# How crystals with the wurtzite structure compare in lattice thermal conductivity at 300 K, lattice parameter a and density

For 13 crystals with the wurtzite structure, we calculated the lattice thermal conductivity at 300 K, lattice parameter a and density. The calculations used PET-OMat-S and were carried out in UPET. The mean atomic mass needs no simulation. Each formula determines it.

| crystal | mean atomic mass (u) | lattice thermal conductivity at 300 K (W/(m K)) | a (Å) | density (g/cm³) |
|---|---|---|---|---|
| InBi | 161.90 | 5.23 | 4.8492 | 6.668 |
| InSb | 118.29 | 9.86 | 4.6883 | 5.379 |
| ZnTe | 96.49 | 12.67 | 4.3645 | 5.419 |
| MgTe | 75.95 | 11.77 | 4.6147 | 3.653 |
| ZnSe | 72.18 | 13.90 | 4.0533 | 5.068 |
| BeTe | 68.31 | 60.41 | 3.9973 | 4.988 |
| MgSe | 51.64 | 18.91 | 4.2619 | 3.182 |
| ZnS | 48.72 | 32.49 | 3.8491 | 4.000 |
| BAs | 42.87 | 837.15 | 3.3941 | 5.084 |
| ZnO | 40.69 | 47.31 | 3.2885 | 5.445 |
| AlP | 28.98 | 80.12 | 3.8905 | 2.304 |
| BeS | 20.54 | 121.12 | 3.4416 | 2.346 |
| BeO | 12.51 | 297.52 | 2.7166 | 2.940 |

- In most cases, the crystals with the larger lattice parameter a also show the higher mean atomic mass.
- Compare AlP with BAs. The lattice parameter a is 3.8905 Å for AlP and 3.3941 Å for BAs. The mean atomic mass is 28.98 u for AlP and 42.87 u for BAs. So AlP has the larger lattice parameter a but the lower mean atomic mass.
- BeS and ZnO also go against the trend. BeS has the larger lattice parameter a, at 3.4416 Å against 3.2885 Å. Yet its mean atomic mass of 20.54 u is lower than the 40.69 u of ZnO.
- InBi has the largest lattice parameter a in the table. The smallest belongs to BeO.